# A table of computed density and volume per atom for crystals of space group R3 that contain oxygen

Computed values of the density and volume per atom are given for 19 crystals of space group R3 that contain oxygen. We used SevenNet-l3i5 within SevenNet. We list the mean atomic mass for reference. It derives from the formula, not from the calculations.

```json
[
  {"crystal": "Li2NbAsO6", "density (g/cm³)": 4.272, "volume per atom (Å³)": 10.79, "mean atomic mass (u)": 27.8},
  {"crystal": "VAl6GaO12", "density (g/cm³)": 4.293, "volume per atom (Å³)": 9.18, "mean atomic mass (u)": 23.7},
  {"crystal": "CaSc2SnO6", "density (g/cm³)": 4.471, "volume per atom (Å³)": 12.80, "mean atomic mass (u)": 34.5},
  {"crystal": "Na2Nb2Se3O3", "density (g/cm³)": 4.626, "volume per atom (Å³)": 18.55, "mean atomic mass (u)": 51.7},
  {"crystal": "Y3ScO6", "density (g/cm³)": 4.800, "volume per atom (Å³)": 14.10, "mean atomic mass (u)": 40.8},
  {"crystal": "SrCaScRuO6", "density (g/cm³)": 4.811, "volume per atom (Å³)": 12.76, "mean atomic mass (u)": 37.0},
  {"crystal": "Al3InO6", "density (g/cm³)": 4.977, "volume per atom (Å³)": 9.73, "mean atomic mass (u)": 29.2},
  {"crystal": "Y3GaO6", "density (g/cm³)": 5.305, "volume per atom (Å³)": 13.54, "mean atomic mass (u)": 43.2},
  {"crystal": "KNaTaNbO6", "density (g/cm³)": 5.473, "volume per atom (Å³)": 13.11, "mean atomic mass (u)": 43.2},
  {"crystal": "LaLuYScO6", "density (g/cm³)": 5.625, "volume per atom (Å³)": 16.05, "mean atomic mass (u)": 54.4},
  {"crystal": "ScGa2InO6", "density (g/cm³)": 5.817, "volume per atom (Å³)": 11.28, "mean atomic mass (u)": 39.5},
  {"crystal": "ScHfTiCuO6", "density (g/cm³)": 6.082, "volume per atom (Å³)": 11.76, "mean atomic mass (u)": 43.1},
  {"crystal": "LuAl2GaO6", "density (g/cm³)": 6.436, "volume per atom (Å³)": 10.18, "mean atomic mass (u)": 39.5},
  {"crystal": "Ga3InO6", "density (g/cm³)": 6.450, "volume per atom (Å³)": 10.81, "mean atomic mass (u)": 42.0},
  {"crystal": "LiBiO3", "density (g/cm³)": 6.634, "volume per atom (Å³)": 13.21, "mean atomic mass (u)": 52.8},
  {"crystal": "HfZn2GeO6", "density (g/cm³)": 7.306, "volume per atom (Å³)": 10.86, "mean atomic mass (u)": 47.8},
  {"crystal": "Zn2GePbO6", "density (g/cm³)": 7.334, "volume per atom (Å³)": 11.47, "mean atomic mass (u)": 50.7},
  {"crystal": "ScGaBi2O6", "density (g/cm³)": 7.916, "volume per atom (Å³)": 13.19, "mean atomic mass (u)": 62.9},
  {"crystal": "LuGaO3", "density (g/cm³)": 7.976, "volume per atom (Å³)": 12.19, "mean atomic mass (u)": 58.5}
]
```

LuGaO3 has the highest density in the table, at 7.976 g/cm³. Li2NbAsO6 has the lowest, at 4.272 g/cm³. We observe a positive trend between the mean atomic mass and the density. Exceptions may occur.

The trend does not hold for Na2Nb2Se3O3 and LuAl2GaO6. Na2Nb2Se3O3 has a mean atomic mass of 51.7 u, which is higher than the 39.5 u of LuAl2GaO6. Its density of 4.626 g/cm³ is still lower than the 6.436 g/cm³ of LuAl2GaO6. Of Na2Nb2Se3O3 and LuAl2GaO6, Na2Nb2Se3O3 has the heavier atoms, yet it is the less dense of the two. Its atoms take up more room, with a volume per atom of 18.55 Å³ against 10.18 Å³. Density is the mean atomic mass divided by the volume per atom. The larger volume per atom of Na2Nb2Se3O3 therefore accounts for the difference. For the 3 crystals that contain niobium, the density averages 4.790 g/cm³. For the others, it averages 6.015 g/cm³.